### Substitution energy and density of states near the Fermi level of point defects in crystals that contain hafnium

The table below lists the substitution energy and density of states near the Fermi level of 19 point defects in crystals that contain hafnium. I calculate all values with PBEsol in GPAW.

```
crystal,crystal structure,defect,substitution energy (eV),DOS within 0.4 eV of the Fermi level (states/eV per atom)
HfNi2Si2,I4/mmm,"Pt-doped, cell of 25 atoms",0.08,0.54
Hf4C3N,Pm-3m,"Ti-doped, cell of 32 atoms",0.58,0.20
HfTi3Si8,C222,"Ge-doped, cell of 24 atoms",0.28,0.34
Hf3Ge2,P4/mbm,"Ti-doped, cell of 30 atoms",0.17,0.65
ZrHfTiN3,P3m1,"Ta-doped, cell of 24 atoms",1.64,0.34
Zr3Hf,P6_3/mmc,"Sc-doped, cell of 24 atoms",-0.18,0.99
HfCo2Si2,I4/mmm,"Ru-doped, cell of 25 atoms",0.35,0.53
Hf3Al2WC2,P3m1,"Si-doped, cell of 32 atoms",2.54,0.34
Hf2TiCN2,I4mm,"W-doped, cell of 30 atoms",3.00,0.30
ZrHf2TiN4,I4/mmm,"O-doped, cell of 32 atoms",-1.46,0.37
ZrHfCN,R3m,"W-doped, cell of 28 atoms",2.81,0.24
Hf2MoSiC4,P3m1,"B-doped, cell of 32 atoms",0.68,0.29
HfH2,I4/mmm,"W-doped, cell of 48 atoms",2.80,0.25
HfSnTe2S2,Imma,"As-doped, cell of 24 atoms",0.96,0.32
Hf2Mo2C3,R3m,"Fe-doped, cell of 28 atoms",0.56,0.42
HfMo2,cubic Laves,"Zn-doped, cell of 24 atoms",0.64,0.70
HfNbN2,P-6m2,"Ta-doped, cell of 36 atoms",1.11,0.33
ZrHf,WC type,"Y-doped, −3% biaxial strain in the (0001) plane, cell of 36 atoms",0.46,1.10
HfCo,CsCl type,"Sc-doped, cell of 32 atoms",-0.12,0.94
```

As a rule, though not a strict one, a crystal with a higher substitution energy has a lower density of states near the Fermi level. Against this tendency, Y-doped ZrHf has a higher substitution energy than O-doped ZrHf2TiN4 (0.46 eV against -1.46 eV) and yet a higher density of states near the Fermi level (1.10 states/eV per atom against 0.37 states/eV per atom).

One more counterexample involves Ti-doped Hf4C3N and Si-doped Hf3Al2WC2. For Ti-doped Hf4C3N the substitution energy is 0.58 eV, and for Si-doped Hf3Al2WC2 it is 2.54 eV, so Si-doped Hf3Al2WC2 has the higher substitution energy, but the density of states near the Fermi level of Si-doped Hf3Al2WC2 (0.34 states/eV per atom) is higher than that of Ti-doped Hf4C3N (0.20 states/eV per atom). Of all the crystals here, W-doped Hf2TiCN2 comes out with the highest substitution energy (3.00 eV), while O-doped ZrHf2TiN4 has the lowest (-1.46 eV). Of the crystals in the table, 6 contain carbon. Their mean substitution energy is 1.70 eV, against 0.52 eV for the others.